For 8 crystals that contain arsenic, the minimum optical phonon frequency and c-axis lattice thermal conductivity at 300 K were calculated with PBEsol using GPAW 26.7.0. The results are tabulated below.

```
crystal   structure  min. optical phonon at Γ (cm⁻¹)  c-axis lattice thermal conductivity at 300 K (W/(m K))
GaBAs2        P-4m2                            105.0                                                   39.48
NaZnAs       P4/nmm                             51.1                                                    1.59
Al2GaAs3      I-4m2                             76.9                                                   27.77
B2BiAs        P-4m2                            126.3                                                   82.89
LiBeAs       P4/nmm                            112.0                                                    5.04
Li3As      P6_3/mmc                             80.8                                                    2.97
SrCd2As2      P-3m1                             59.1                                                    2.21
AlBAs2          R3m                             84.6                                                   47.63
```

Crystals with a higher c-axis lattice thermal conductivity at 300 K mostly had a higher minimum optical phonon frequency as well. AlBAs2 and LiBeAs were one exception. Although AlBAs2 had the higher c-axis lattice thermal conductivity at 300 K (47.63 W/(m K), against 5.04 W/(m K) for LiBeAs), its minimum optical phonon frequency of 84.6 cm⁻¹ was lower than the 112.0 cm⁻¹ of LiBeAs. The minimum optical phonon frequency ranged from 51.1 cm⁻¹ for NaZnAs up to 126.3 cm⁻¹ for B2BiAs.